This table holds calculated maximum lasting d-shell moment and quasiparticle mass enhancement for 8 crystals that contain silicon. The method was PBEsol+DMFT, and the program was w2dynamics. Structures come from an earlier relaxation with r2SCAN. The calculations assume a paramagnet at 600 K. The mean atomic masses are fixed by the formulas and were not calculated.

<table>
<tr><th>crystal</th><th>structure</th><th>max. lasting moment of a d shell (μB)</th><th>mean atomic mass (u)</th><th>mass enhancement</th></tr>
<tr><td>NbSi2C3</td><td>P3m1</td><td>0.15</td><td>31</td><td>1.069</td></tr>
<tr><td>VSi2</td><td>Fddd</td><td>0.19</td><td>36</td><td>1.196</td></tr>
<tr><td>FeSi2</td><td>fluorite</td><td>0.29</td><td>37</td><td>1.333</td></tr>
<tr><td>Ti2Si</td><td>P-62m</td><td>0.14</td><td>41</td><td>1.192</td></tr>
<tr><td>Ti2MoSi4Ge2</td><td>C222</td><td>0.09</td><td>50</td><td>1.095</td></tr>
<tr><td>TiWSi4</td><td>P4/nmm</td><td>0.14</td><td>57</td><td>1.092</td></tr>
<tr><td>NbV2WSi4</td><td>Pmm2</td><td>0.29</td><td>61</td><td>1.207</td></tr>
<tr><td>HfTi2WSi4</td><td>Pmm2</td><td>0.17</td><td>71</td><td>1.109</td></tr>
</table>

Quasiparticle mass enhancement and maximum lasting d-shell moment tend to rise together in this table. An exception is Ti2MoSi4Ge2. Its quasiparticle mass enhancement, 1.095, is larger than that of NbSi2C3, 1.069, but its maximum lasting d-shell moment, 0.09 μB, is smaller than the 0.15 μB of NbSi2C3. The 4 crystals that contain titanium have a mean maximum lasting d-shell moment of 0.14 μB, the others one of 0.23 μB.